# Crystals of two elements: maximum zone-centre phonon frequency without LO shift, transverse speed of sound, band gap and Young's modulus

For 16 crystals of two elements, maximum zone-centre phonon frequency without LO shift, transverse speed of sound, band gap and Young's modulus were computed with PBEsol, using ABINIT, and are collected below.

```
crystal,"max. phonon at Γ, no LO shift (cm⁻¹)",transverse speed of sound (km/s),band gap (eV),Young's modulus (GPa)
InAs (zinc blende),206.1,2.160,0.00,67.3
HfC (rock salt),451.8,3.854,0.00,459.3
HgSe (zinc blende),126.5,1.341,0.00,39.6
ScS (rock salt),326.2,3.954,0.00,149.6
InSb (zinc blende),172.8,1.885,0.00,52.2
BP (zinc blende),811.0,7.380,1.12,371.0
AlSb (zinc blende),312.4,2.623,1.14,74.0
HfN (rock salt),502.7,3.497,0.00,431.3
SrS (rock salt),181.0,3.054,2.30,85.9
ZrN (rock salt),500.2,4.685,0.00,406.4
Hf4O (Pm-3m),460.0,2.487,0.00,214.9
AlN (zinc blende),656.5,6.083,3.19,300.5
AlAs (zinc blende),353.8,3.271,1.34,100.3
GaP (zinc blende),356.6,3.587,1.47,132.6
Li2Se (antifluorite),353.1,3.031,2.80,64.5
Ag2S (Pn-3m),382.1,0.328,1.63,1.7
```

On the whole, Young's modulus and transverse speed of sound rise together. Where the Young's modulus is higher, the transverse speed of sound is mostly higher too. Not every pair follows the tendency. The Young's modulus of HfC is higher than that of BP (459.3 GPa versus 371.0 GPa), while its transverse speed of sound of 3.854 km/s is lower than the 7.380 km/s of BP. The highest Young's modulus in the table belongs to HfC (459.3 GPa), the lowest Young's modulus to Ag2S (1.7 GPa). The 3 crystals that contain nitrogen have a mean Young's modulus of 379.4 GPa, against 139.5 GPa for the rest. Expect the PBEsol band gaps to be on the small side compared with measurement.